## Band gaps of crystals that contain zirconium

Using VASP with AM05+U, we computed the band gaps of 7 crystals that contain zirconium. The results are listed in the table. Before these calculations, all structures had been relaxed with PBE. The mean atomic mass was not calculated in the runs. It was worked out from the chemical formula.

| crystal | structure | mean atomic mass (u) | band gap (eV) |
|---|---|---|---|
| Li2ZrMoO6 | R3 | 29.7 | 2.86 |
| ZrTiO4 | I-4m2 | 33.8 | 2.54 |
| NaLaZrTiO6 | P2/m | 39.7 | 2.32 |
| ZrHfTi2O8 | C222 | 41.1 | 2.53 |
| NaLaZr2O6 | Cmmm | 44.0 | 2.61 |
| Sr3Zr2O7 | I4/mmm | 46.4 | 3.14 |
| Ba2ZrTiO6 | P4/mmm | 51.0 | 2.07 |

The band gap ranged from 2.07 eV for Ba2ZrTiO6 to 3.14 eV for Sr3Zr2O7. Across the table, the band gap did not follow the mean atomic mass in any clear way. The 4 crystals that contain titanium had a mean band gap of 2.36 eV, while the mean for the remaining crystals was 2.87 eV.